### Mean nearest-neighbour distance and formation energy in a set of crystals of space group P3m1

Here we look at 17 crystals of space group P3m1. Their mean nearest-neighbour distance and formation energy were calculated with r2SCAN in the unnamed code and are given in the table. Note for the mean atomic mass: it comes from the formula alone, not from the calculations.

```json
[
  {"crystal": "ScAl2BN4", "mean nearest-neighbour distance (Å)": 1.79, "mean atomic mass (u)": 20.7, "formation energy (eV/atom)": -1.225},
  {"crystal": "Al3GaP2N2", "mean nearest-neighbour distance (Å)": 2.06, "mean atomic mass (u)": 30.1, "formation energy (eV/atom)": -0.627},
  {"crystal": "GaBPN", "mean nearest-neighbour distance (Å)": 1.78, "mean atomic mass (u)": 31.4, "formation energy (eV/atom)": -0.503},
  {"crystal": "Ga2CO", "mean nearest-neighbour distance (Å)": 1.97, "mean atomic mass (u)": 41.9, "formation energy (eV/atom)": -0.583},
  {"crystal": "ZrSi3Ge2C2", "mean nearest-neighbour distance (Å)": 2.11, "mean atomic mass (u)": 43.1, "formation energy (eV/atom)": 0.118},
  {"crystal": "La2Y2Al2O9", "mean nearest-neighbour distance (Å)": 2.14, "mean atomic mass (u)": 43.6, "formation energy (eV/atom)": -3.191},
  {"crystal": "Ga4PN3", "mean nearest-neighbour distance (Å)": 1.99, "mean atomic mass (u)": 44.0, "formation energy (eV/atom)": -0.404},
  {"crystal": "AlGaInP3", "mean nearest-neighbour distance (Å)": 2.39, "mean atomic mass (u)": 50.7, "formation energy (eV/atom)": -0.518},
  {"crystal": "Zn6TeSeS4", "mean nearest-neighbour distance (Å)": 2.37, "mean atomic mass (u)": 60.6, "formation energy (eV/atom)": -0.852},
  {"crystal": "TaCrMoC3", "mean nearest-neighbour distance (Å)": 2.16, "mean atomic mass (u)": 60.8, "formation energy (eV/atom)": -0.206},
  {"crystal": "NbCrW2N4", "mean nearest-neighbour distance (Å)": 2.13, "mean atomic mass (u)": 71.1, "formation energy (eV/atom)": -0.561},
  {"crystal": "TiAl2Pt", "mean nearest-neighbour distance (Å)": 2.69, "mean atomic mass (u)": 74.2, "formation energy (eV/atom)": -0.454},
  {"crystal": "In6SbP5", "mean nearest-neighbour distance (Å)": 2.58, "mean atomic mass (u)": 80.5, "formation energy (eV/atom)": -0.313},
  {"crystal": "ZrHf2TaN4", "mean nearest-neighbour distance (Å)": 2.23, "mean atomic mass (u)": 85.6, "formation energy (eV/atom)": -1.699},
  {"crystal": "AuBSe2", "mean nearest-neighbour distance (Å)": 2.27, "mean atomic mass (u)": 91.4, "formation energy (eV/atom)": 0.218},
  {"crystal": "Cd2Hg2TeS3", "mean nearest-neighbour distance (Å)": 2.59, "mean atomic mass (u)": 106.2, "formation energy (eV/atom)": -0.439},
  {"crystal": "Ga2InBi2P", "mean nearest-neighbour distance (Å)": 2.60, "mean atomic mass (u)": 117.2, "formation energy (eV/atom)": -0.042}
]
```

TiAl2Pt has the largest mean nearest-neighbour distance here, 2.69 Å, while GaBPN has the smallest mean nearest-neighbour distance, 1.78 Å. The mean nearest-neighbour distance and the mean atomic mass mostly rise together here. Not every pair fits. AlGaInP3 has a mean nearest-neighbour distance of 2.39 Å and NbCrW2N4 one of 2.13 Å, so the mean nearest-neighbour distance of AlGaInP3 is larger, but the mean atomic mass of AlGaInP3 is lower: 50.7 u, compared with 71.1 u for NbCrW2N4. A similar exception appears for TiAl2Pt and AuBSe2. Here the mean nearest-neighbour distance of TiAl2Pt is larger, 2.69 Å against 2.27 Å for AuBSe2, but the mean atomic mass of TiAl2Pt is lower: 74.2 u compared with 91.4 u.

A calculation of this type does not establish that a crystal can be made, and some of the crystals considered here exist only on paper.